Calculated Poisson's ratio, Young's modulus and maximum zone-centre phonon frequency without LO shift of crystals that contain yttrium

Using PET-MAD-S 1.6 as implemented in UPET, we computed the Poisson's ratio, Young's modulus and maximum zone-centre phonon frequency without LO shift of 12 crystals that contain yttrium. The table below summarizes these values.

```
crystal              Poisson's ratio  Young's modulus (GPa)  max. phonon at Γ, no LO shift (cm⁻¹)
Y2GaBAs4 (Pm)                   0.26                    103                                 616.5
YSc5N6 (P2/m)                   0.17                    363                                 659.2
YN (rock salt)                  0.18                    285                                 233.8
LuYAgOs (F-43m)                 0.34                     92                                 167.4
LuYAuOs (F-43m)                 0.35                     99                                 170.7
Y3ScIn4B4N12 (P3m1)             0.26                    127                                1056.6
YAg (Cmcm)                      0.35                     55                                 147.3
YB6 (Pm-3m)                     0.26                    239                                1375.7
YTaC2 (R-3m)                    0.20                    340                                 646.6
Y4AlN5 (R-3m)                   0.27                    229                                 616.8
Y4Sc3InN8 (P2/m)                0.21                    287                                 603.8
Y3TlP4 (Pm-3m)                  0.27                    103                                 258.3
```

As a rule, though not without exceptions, a higher maximum zone-centre phonon frequency without LO shift goes along with a higher Young's modulus in this set. Compare Y3ScIn4B4N12 with Y4Sc3InN8. The maximum zone-centre phonon frequency without LO shift is higher for Y3ScIn4B4N12 (1056.6 cm⁻¹ against 603.8 cm⁻¹), but the Young's modulus of Y3ScIn4B4N12 is lower (127 GPa against 287 GPa).

The 3 crystals that contain boron have a mean maximum zone-centre phonon frequency without LO shift of 1016.3 cm⁻¹, while the others average 389.3 cm⁻¹. Of all the entries, YB6 reaches the highest maximum zone-centre phonon frequency without LO shift, 1375.7 cm⁻¹, whereas YAg shows the lowest, 147.3 cm⁻¹.